For this exercise we calculated the mean nearest-neighbour distance and surface energy of 9 films with (010) faces that contain arsenic with PET-OMAD-S, using UPET, and collected the results in the table.

```
crystal	crystal structure	film	mean nearest-neighbour distance (Å)	surface energy (J/m²)
Al4SbAsP2(010)	Cm	6.1 Å	2.40	0.80
Al3GaAs3P(010)	Cm	10.0 Å	2.39	0.79
AlGa2As2P(010)	Imm2	11.9 Å	2.38	0.64
MgSiAs2(010)	Pna2_1	4.2 Å	2.35	0.58
Ga2In3As5(010)	Cm	8.5 Å	2.52	0.54
Ga4InSb2As3(010)	Cm	8.4 Å	2.50	0.53
AlGaIn2As4(010)	Cm	4.2 Å	2.47	0.53
AlIn5As6(010)	Cm	19.2 Å	2.56	0.52
CdAs(010)	Pbca	11.7 Å	2.55	0.51
```

No crystal in the table exceeds Al4SbAsP2(010) in surface energy (0.80 J/m²), and none falls below CdAs(010) (0.51 J/m²). Crystals with a larger mean nearest-neighbour distance mostly have a lower surface energy, although this is a tendency rather than a strict rule. Al4SbAsP2(010) and MgSiAs2(010) go against this. The mean nearest-neighbour distance is larger for Al4SbAsP2(010) (2.40 Å) than for MgSiAs2(010) (2.35 Å), whereas the surface energy of Al4SbAsP2(010), 0.80 J/m², is higher than that of MgSiAs2(010), 0.58 J/m². Among the crystals that contain phosphorus, 3 in number, the surface energy averages 0.74 J/m². The other crystals average 0.54 J/m².